# Table of electron affinity and surface energy for films with (010) faces

Each of the 11 films with (010) faces in this table has its electron affinity and surface energy given, calculated with PBEsol in the unnamed plane-wave code.

\begin{tabular}{lrrrr}
\hline
crystal & crystal structure & film & electron affinity (eV) & surface energy (J/m²) \\
\hline
RbTlTe(010) & Pnma & 5.1 Å & 1.36 & 0.177 \\
Mg2SnS3(010) & Immm & 5.5 Å & 2.87 & 0.207 \\
Zn5TeSe2S2(010) & Imm2 & 4.0 Å & 3.33 & 0.337 \\
SrN6(010) & Fddd & 11.5 Å & 2.26 & 0.344 \\
Al2GaBSb2As2(010) & Cm & 10.0 Å & 4.43 & 0.629 \\
YS2(010) & C2/m & 6.4 Å & 3.11 & 0.798 \\
ThTi2O6(010) & C2/m & 5.7 Å & 3.13 & 1.038 \\
NiWO4(010) & P2/c & 5.6 Å & 6.50 & 1.055 \\
AlGa3P2N2(010) & Cm & 5.3 Å & 4.56 & 1.057 \\
MgZnO2(010) & Pmc2\_1 & 16.8 Å & 3.51 & 1.306 \\
HfSiO4(010) & Cmmm & 9.8 Å & 5.82 & 1.496 \\
\hline
\end{tabular}

The electron affinity ranges from 1.36 eV for RbTlTe(010) up to 6.50 eV for NiWO4(010). Crystals with a larger electron affinity mostly have a higher surface energy too.

Zn5TeSe2S2(010) and YS2(010) go against this. Zn5TeSe2S2(010) has the larger electron affinity, 3.33 eV to 3.11 eV, while its surface energy of 0.337 J/m² is lower than the 0.798 J/m² of YS2(010). Mean electron affinity: 4.74 eV for the 4 crystals that contain oxygen, 3.13 eV for all others.